Outward shift of the neighbours, defect formation energy and gap between filled and empty levels in a set of point defects in crystals that contain sulfur

The table gives the outward shift of the neighbours, defect formation energy and gap between filled and empty levels of 6 point defects in crystals that contain sulfur, all of which I computed at the PBE level using VASP.

```
crystal    crystal structure                                                                         defect  mean outward shift of neighbours (Å)  defect formation energy (eV)  gap between filled and empty levels (eV)
ZnBeS2                  P3m1     S-on-Be antisite, −3% biaxial strain in the (0001) plane, cell of 36 atoms                                  0.28                          4.72                                     1.006
CdPb5TeS5                 Cm                                     Pb vacancy (site 5 of 5), cell of 23 atoms                                  0.19                          1.77                                     0.825
LiTi2SbS6                 R3                              Li-on-Ti antisite (site 2 of 2), cell of 30 atoms                                  0.15                          3.29                                     0.000
NaBiS2                  R-3m                                                   Na vacancy, cell of 27 atoms                                  0.09                          2.99                                     0.000
AlGaIn2S6                 R3                              Ga-on-In antisite (site 2 of 2), cell of 30 atoms                                 −0.10                          0.08                                     0.582
TlBiS2                  R-3m  Bi-on-Tl antisite, +1.5% biaxial strain in the (0001) plane, cell of 28 atoms                                 −0.25                          1.05                                     0.000
```

I observe a tendency for the outward shift of the neighbours to increase along with the gap between filled and empty levels, with some exceptions. Compare the Ga-on-In antisite in AlGaIn2S6 and the Li-on-Ti antisite in LiTi2SbS6. The gap between filled and empty levels of the Ga-on-In antisite in AlGaIn2S6 is larger (0.582 eV against 0.000 eV), but its outward shift of the neighbours is smaller (−0.10 Å against 0.15 Å), contrary to the tendency.